Sheets that contain selenium: layer spacing and mean nearest-neighbour distance

Listed: layer spacing and mean nearest-neighbour distance of 14 sheets that contain selenium. All values were calculated with MACE-MPA-0+D3(BJ) in MACE 0.3.16.

```
crystal           form  layer spacing (Å)  mean nearest-neighbour distance (Å)
Cd2AsPSe6     4 layers             6.7211                                 2.38
Nb2SeS3Br4    3 layers             6.3126                                 2.43
W2SeS3        2 layers             6.2042                                 2.43
MoSeS         3 layers             6.3065                                 2.45
Ga3In3TeSe5   2 layers             8.3290                                 2.55
ZnSnSe2       2 layers             7.8314                                 2.55
HfSeS         2 layers             5.8901                                 2.57
MgIn2Se4      2 layers            13.3411                                 2.58
Hf2Se3S       2 layers             5.9613                                 2.60
ZrSeS         2 layers             5.9034                                 2.61
WTeSe         2 layers             6.6050                                 2.61
HfSe2         3 layers             6.0432                                 2.67
InSbSe3       2 layers             9.2359                                 2.77
Bi2Sb2Te3Se3  3 layers             9.7911                                 2.92
```

No clear relation between the mean nearest-neighbour distance and the layer spacing is seen in this table. Similar mean nearest-neighbour distance, different layer spacing: MgIn2Se4 has 2.58 Å and 13.3411 Å, Hf2Se3S has 2.60 Å and 5.9613 Å.